**Table of mean nearest-neighbour distance, band gap and formation energy for crystals of space group Imma that contain oxygen**

For 12 crystals of space group Imma that contain oxygen, the mean nearest-neighbour distance, band gap and formation energy were calculated with PBEsol using VASP, and the results are collected in the following table. While the other quantities were calculated, the mean atomic mass is obtained simply from the formula.

```
crystal    mean nearest-neighbour distance (Å)  band gap (eV)  mean atomic mass (u)  formation energy (eV/atom)
LiMg2O4                                 1.9778           0.00                 17.08                      −1.622
CdNiO4                                  1.7397           0.00                 39.18                      −0.597
PdPbO2                                  2.1032           0.00                 86.40                      −0.882
MgTiPtO4                                1.9906           0.00                 47.32                      −2.064
Mg3SiO                                  2.2417           0.00                 23.40                      −1.069
BaZrPb2O7                               2.1931           0.55                 68.63                      −1.916
PbTiO3                                  2.0969           1.47                 60.61                      −2.402
MgZnO2                                  2.1106           1.75                 30.42                      −2.108
BaZrSi2O7                               1.9039           2.12                 36.07                      −2.806
BaZrGe2O7                               1.9841           2.19                 44.16                      −2.362
BaZrSn2O7                               2.1101           2.32                 52.54                      −2.382
MgAlInO4                                1.9770           2.63                 32.87                      −2.471
```

Among the crystals in the table, CdNiO4 has the highest formation energy, at −0.597 eV/atom, and BaZrSi2O7 the lowest, at −2.806 eV/atom. In general, the formation energy is lower where the band gap is larger, with some exceptions. A case that does not fit is that of BaZrGe2O7 and PbTiO3. The band gap is 2.19 eV for BaZrGe2O7 and 1.47 eV for PbTiO3, and the formation energy is −2.362 eV/atom and −2.402 eV/atom, so the crystal with the larger band gap here has the higher formation energy. The series BaZrSi2O7 −2.806 eV/atom, BaZrGe2O7 −2.362 eV/atom, BaZrSn2O7 −2.382 eV/atom, BaZrPb2O7 −1.916 eV/atom differs only in one element, taken from successive rows of the same group, and its formation energy changes direction along the way.